For this comparison I took 9 crystals of space group P2/m that contain silver and calculated their bulk modulus, maximum zone-centre phonon frequency without LO shift and Poisson's ratio with PET-OMAD-S, using UPET 0.3.1.

```
crystal   bulk modulus (GPa)  max. phonon at Γ, no LO shift (cm⁻¹)  Poisson's ratio
Al2CuAg                  112                                363.69           0.3006
Al6Cu2Ag                  87                                373.99           0.3161
Al3Cu2Ag                 114                                319.68           0.3232
AgMo3                    220                                243.07           0.3624
Nb3Ag                    149                                200.61           0.3712
Ag3PtSn4                  79                                198.66           0.3776
Ag3RhSn4                  79                                218.17           0.3829
Ag3AuSn4                  70                                190.04           0.3852
Ag3PdSn4                  75                                204.36           0.4001
```

Crystals with a higher Poisson's ratio mostly turn out to have a lower bulk modulus. AgMo3 and Al2CuAg break the pattern. With 0.3624, AgMo3 has the higher Poisson's ratio (against 0.3006 for Al2CuAg), while its bulk modulus of 220 GPa is higher than the 112 GPa of Al2CuAg. The bulk moduli range from 70 GPa for Ag3AuSn4 up to 220 GPa for AgMo3.